# Nitrogen interstitials: maximum shift of a host atom and defect formation energy

Data: maximum shift of a host atom and defect formation energy of 12 nitrogen interstitials, each value calculated in the unnamed code with PBEsol.

| crystal | crystal structure | defect | max. shift of a host atom (Å) | defect formation energy (eV) |
|---|---|---|---|---|
| Si3N4 | I-43d | N interstitial, cell of 57 atoms | 0.92 | 4.498 |
| WMo7N8 | Pmm2 | N interstitial, cell of 33 atoms | 0.79 | 3.114 |
| Pt | fcc | N interstitial, cell of 28 atoms | 0.18 | 2.374 |
| LaIn2N3 | P-3m1 | N interstitial, cell of 25 atoms | 0.40 | 2.220 |
| Hf4BN3 | Pm-3m | N interstitial, cell of 33 atoms | 0.24 | 1.807 |
| AlGaPN | Pmn2_1 | N interstitial, cell of 33 atoms | 0.52 | 0.657 |
| ZrRe2 | P6_3/mmc | N interstitial, cell of 37 atoms | 0.29 | 0.056 |
| Y3Au4 | R-3 | N interstitial, cell of 29 atoms | 0.30 | -0.476 |
| ScAl3 | Cu3Au type | N interstitial, cell of 33 atoms | 0.11 | -0.706 |
| Hf2AlN | P6_3/mmc | N interstitial, cell of 33 atoms | 0.12 | -0.768 |
| Hf3Ge2 | P4/mbm | N interstitial, cell of 31 atoms | 0.23 | -2.591 |
| Ti7TaC4 | R3m | N interstitial, cell of 25 atoms | 0.07 | -4.259 |

In most cases, a crystal whose defect formation energy is higher also has a larger maximum shift of a host atom. The N interstitial in Pt and the N interstitial in Y3Au4 run against this tendency. The N interstitial in Pt has the higher defect formation energy, 2.374 eV against -0.476 eV, but its maximum shift of a host atom, 0.18 Å, is smaller than the 0.30 Å of the N interstitial in Y3Au4.

The N interstitial in ScAl3 and the N interstitial in Hf3Ge2 deviate too: the higher defect formation energy belongs to the N interstitial in ScAl3 (-0.706 eV, against -2.591 eV for the N interstitial in Hf3Ge2), but so does the smaller maximum shift of a host atom (0.11 Å, against 0.23 Å). Averaged over the 6 crystals that contain nitrogen, the maximum shift of a host atom is 0.50 Å. Averaged over the others, it is 0.20 Å. In the table, the N interstitial in Si3N4 has the largest maximum shift of a host atom, at 0.92 Å, and the N interstitial in Ti7TaC4 has the smallest maximum shift of a host atom, at 0.07 Å.

Defect energies are for neutral defects, with atoms exchanged with the pure elements.